Calculated density of states near the Fermi level and maximum atomic spin moment of point defects in crystals that contain platinum

The table below lists the density of states near the Fermi level and maximum atomic spin moment of 6 point defects in crystals that contain platinum. All values were calculated with PBEsol using Quantum ESPRESSO 7.5.

```json
[
  {"crystal": "CoCuPt", "crystal structure": "P3m1", "defect": "25% Ru", "DOS within 0.4 eV of the Fermi level (states/eV per atom)": 0.99, "max. spin moment of an atom (μB)": 1.866},
  {"crystal": "NiPt", "crystal structure": "P4/mmm", "defect": "Pt vacancy, cell of 31 atoms", "DOS within 0.4 eV of the Fermi level (states/eV per atom)": 1.44, "max. spin moment of an atom (μB)": 0.811},
  {"crystal": "Fe2Ni3Pt3", "crystal structure": "P4mm", "defect": "8.33% Au", "DOS within 0.4 eV of the Fermi level (states/eV per atom)": 0.94, "max. spin moment of an atom (μB)": 3.083},
  {"crystal": "Ni5Pt2", "crystal structure": "R-3m", "defect": "20% Fe", "DOS within 0.4 eV of the Fermi level (states/eV per atom)": 1.26, "max. spin moment of an atom (μB)": 2.772},
  {"crystal": "ZrTiPt6", "crystal structure": "P6_3/mmc", "defect": "Mn-doped, cell of 32 atoms", "DOS within 0.4 eV of the Fermi level (states/eV per atom)": 0.44, "max. spin moment of an atom (μB)": 3.850},
  {"crystal": "MnCoPd3Pt3", "crystal structure": "P-4m2", "defect": "16.7% Cu", "DOS within 0.4 eV of the Fermi level (states/eV per atom)": 1.08, "max. spin moment of an atom (μB)": 3.735}
]
```

A tendency is seen for the maximum atomic spin moment to decrease as the density of states near the Fermi level increases: crystals with a higher density of states near the Fermi level mostly show a smaller maximum atomic spin moment. The tendency does not hold for Ni5Pt2 with 20% Fe and CoCuPt with 25% Ru. Here Ni5Pt2 with 20% Fe has the higher density of states near the Fermi level (1.26 states/eV per atom, against 0.99 states/eV per atom for CoCuPt with 25% Ru), but its maximum atomic spin moment, 2.772 μB, is larger than the 1.866 μB found for CoCuPt with 25% Ru. Among the crystals listed, the Pt vacancy in NiPt has the highest density of states near the Fermi level, at 1.44 states/eV per atom, whereas the lowest density of states near the Fermi level, 0.44 states/eV per atom, belongs to Mn-doped ZrTiPt6. Of the crystals listed, 3 contain nickel. Their mean density of states near the Fermi level is 1.21 states/eV per atom, against 0.84 states/eV per atom for the others.